**Density and volume per atom of crystals that contain lead**

Listed here are 10 crystals that contain lead and their density and volume per atom, each value calculated by VASP with PBE. Volumes from PBE are usually slightly too large, which makes densities slightly too low.

| crystal | density (g/cm³) | volume per atom (Å³) |
|---|---|---|
| RePb (CsCl type) | 17.1 | 19 |
| PbO3 (Fm-3m) | 9.6 | 11 |
| SrPb2N2 (P-3m1) | 8.2 | 22 |
| Pb3F2 (R-3m) | 7.9 | 28 |
| Pb4TeSe3 (P1) | 7.7 | 32 |
| SnPb3O4 (I4mm) | 7.7 | 22 |
| Pb2Se (rutile) | 7.5 | 36 |
| Lu3Pb3As2 (P6/mmm) | 7.0 | 38 |
| Pb2Se (Pn-3m) | 5.8 | 47 |
| PbS5 (F-43m) | 2.7 | 37 |

Volume per atom tends to be smaller where density is higher. Compare Pb3F2 and SnPb3O4. Pb3F2 has a higher density (7.9 g/cm³ vs 7.7 g/cm³), but its volume per atom is larger: 28 Å³ vs 22 Å³. The 3 crystals that contain selenium have a mean volume per atom of 38 Å³, the rest 25 Å³. The volume per atom of Pb2Se (Pn-3m), 47 Å³, is the largest in the table. That of PbO3, 11 Å³, is the smallest.